**Calculated volume per atom and maximum atomic spin moment for crystals of space group P2/c**

The table below lists volume per atom and maximum atomic spin moment for 10 crystals of space group P2/c, calculated with PBEsol in the unnamed plane-wave code.

\begin{tabular}{lrr}
\hline
crystal & volume per atom (Å³) & max. spin moment of an atom (μB) \\
\hline
MnCrB2 & 7.997 & 0.72 \\
NbNiO4 & 10.123 & 0.73 \\
NiWO4 & 10.389 & 1.50 \\
NbMnO4 & 10.622 & 3.08 \\
CuWO4 & 10.690 & 0.62 \\
NbFeO4 & 10.799 & 3.70 \\
MnWO4 & 11.188 & 4.10 \\
Co8PdRu & 11.205 & 1.68 \\
DyNbO4 & 12.082 & 4.86 \\
DyTaO4 & 12.156 & 4.85 \\
\hline
\end{tabular}

DyTaO4 has the largest volume per atom, 12.156 Å³, and MnCrB2 the smallest, 7.997 Å³. Crystals with a larger volume per atom mostly have a larger maximum atomic spin moment as well. Compare CuWO4 and NbNiO4: CuWO4 has the larger volume per atom (10.690 Å³, 10.123 Å³), yet its maximum atomic spin moment of 0.62 μB is smaller than that of NbNiO4, 0.73 μB.